## Results for crystals of three elements: minimum direct gaps

Listed below are 10 crystals of three elements together with their minimum direct gaps, as obtained from calculations with HSE06@PBE in GPAW. The crystal structures had been relaxed with PBEsol beforehand. The mean atomic mass is obtained from the formula of each compound and is therefore not an outcome of the calculations.

```
crystal   structure  minimum direct gap (eV)  mean atomic mass (u)
MoSiSn       P3_212                      0.8                 80.92
ZrHfS4         Cmmm                      1.3                 66.33
Ca2BiCl        P3m1                      1.5                 81.15
MgZn3Te4       P3m1                      2.2                 91.36
Cs6Br4O        R-3c                      3.5                103.01
ZnTeO4        F-43m                      3.6                 42.83
SrZrO3       P4/mbm                      5.4                 45.37
BiPO4          Cmcm                      5.5                 50.66
Al5BN6           R3                      5.8                 19.15
ZnAl2O4      spinel                      6.0                 26.19
```

- The minimum direct gap and the mean atomic mass show a broad tendency to run in opposite directions. Crystals with a larger minimum direct gap mostly have a lower mean atomic mass.
- A counterexample is provided by Cs6Br4O and MoSiSn. The former has the larger minimum direct gap, 3.5 eV as opposed to 0.8 eV, but the higher mean atomic mass, 103.01 u as opposed to 80.92 u.
- The comparison between MgZn3Te4 and ZrHfS4 yields an additional exception, since MgZn3Te4 combines the larger minimum direct gap (2.2 eV versus 1.3 eV) with a mean atomic mass that is higher than that of ZrHfS4 (91.36 u versus 66.33 u).
- The minimum direct gap ranges from 0.8 eV for MoSiSn to 6.0 eV for ZnAl2O4.